The table lists the mean nearest-neighbour distance, work function and density of states near the Fermi level of 11 films with (10-11) faces that contain oxygen, calculated with r2SCAN in the unnamed plane-wave code.

```
crystal            crystal structure                     film  mean nearest-neighbour distance (Å)  work function (eV)  DOS within 0.2 eV of the Fermi level (states/eV per atom)
Ti8Ni2O5(10-11)                    –  11 Å, Ni at the surface                               2.0515                4.24                                                       0.63
Ti6NO(10-11)                   P-31c                    8.0 Å                               2.0399                3.22                                                       0.90
Mn2ZnO6(10-11)                 P-31m                   11.9 Å                               1.8003                6.91                                                       0.28
Zr3O2(10-11)                    R-3c                    6.9 Å                               2.1653                2.94                                                       0.68
Zr13Hf2O10(10-11)                  –  12 Å, Hf at the surface                               2.1842                3.07                                                       0.51
Ti8Co2O5(10-11)                    –  11 Å, Co at the surface                               2.0451                4.23                                                       0.45
Mo2O3(10-11)                       –   10 Å, O at the surface                               1.9909                3.96                                                       0.32
Mo10S2O13(10-11)                   –   10 Å, S at the surface                               2.0551                5.49                                                       0.35
Ti2O(10-11)                        –  11 Å, Ti at the surface                               2.0915                3.47                                                       0.53
Zr13Sn2O10(10-11)                  –  12 Å, Sn at the surface                               2.1794                3.69                                                       0.27
ZrO(10-11)                     P-62m                   10.4 Å                               2.1345                3.14                                                       0.21
```

Crystals with a larger work function tend to have a smaller mean nearest-neighbour distance, although not without exception. Compared with Ti6NO(10-11), Mo10S2O13(10-11) has a larger work function (5.49 eV against 3.22 eV) and nevertheless a larger mean nearest-neighbour distance (2.0551 Å against 2.0399 Å). Likewise, the work function of Ti8Ni2O5(10-11) (4.24 eV) is larger than that of Mo2O3(10-11) (3.96 eV), while the mean nearest-neighbour distance of Ti8Ni2O5(10-11) (2.0515 Å) is larger than that of Mo2O3(10-11) (1.9909 Å). Among the listed crystals, the work function is largest for Mn2ZnO6(10-11) (6.91 eV) and smallest for Zr3O2(10-11) (2.94 eV).